### Computed formation energy, density and mean nearest-neighbour distance for crystals that contain zirconium

For 19 crystals that contain zirconium, the table gives the formation energy, density and mean nearest-neighbour distance obtained from PBE+D3(BJ) calculations in VASP.

```
crystal,structure,formation energy (eV/atom),density (g/cm³),mean nearest-neighbour distance (Å)
ZrPbTe4,Cmc2_1,-0.482,7.17,2.8864
ZrSn3Te2Se6,Pm,-0.501,6.06,2.7468
ZrPtP2I2,Pm,-0.578,7.15,2.6150
ZrPtTe2Se2,P2/m,-0.643,7.86,2.6581
ZrSnTeSe3,P2_1/m,-0.751,5.97,2.7159
Zr2Te3Se,P-3m1,-0.874,6.37,2.8340
ZrTiBr2,P3m1,-0.988,5.53,2.6827
ZrTeSe,P6_3mc,-0.988,6.12,2.7643
Zr3Te4Se2,P3m1,-1.034,6.42,2.7968
ZrSnS4,P3m1,-1.092,4.19,2.5688
Zr5AsPTe4,R3m,-1.115,7.04,2.7439
Zr2Hf2Te3Se5,Pm,-1.152,7.01,2.7172
ZrHfTe2SeS,P3m1,-1.168,6.79,2.6987
Zr2HfTaSe8,C2/m,-1.181,6.98,2.6468
ZrTi2SnS8,C2/m,-1.181,3.85,2.4887
ZrVSeS3,P3m1,-1.188,4.44,2.4783
ZrTiSeS5,Pm,-1.201,4.00,2.3373
ZrHfS4,P-6m2,-1.476,5.13,2.5652
ZrMoTeO8,P3m1,-1.916,3.97,1.8190
```

- Of all entries, ZrPbTe4 shows the largest mean nearest-neighbour distance and ZrMoTeO8 the smallest, with 2.8864 Å and 1.8190 Å respectively.
- The mean nearest-neighbour distance and the formation energy tend to rise together: crystals with a larger mean nearest-neighbour distance mostly show a higher formation energy.
- An exception is Zr5AsPTe4 against ZrPtP2I2: Zr5AsPTe4 has the larger mean nearest-neighbour distance of the two (2.7439 Å against 2.6150 Å), yet its formation energy of -1.115 eV/atom is lower than that of ZrPtP2I2 (-0.578 eV/atom).
- Also at odds with the tendency are Zr3Te4Se2 and ZrPtTe2Se2. With 2.7968 Å against 2.6581 Å, Zr3Te4Se2 has the larger mean nearest-neighbour distance, while its formation energy is lower (-1.034 eV/atom compared with -0.643 eV/atom for ZrPtTe2Se2).
- Nearly equal in mean nearest-neighbour distance, at 2.7468 Å and 2.7439 Å, ZrSn3Te2Se6 and Zr5AsPTe4 still differ clearly in formation energy, at -0.501 eV/atom and -1.115 eV/atom.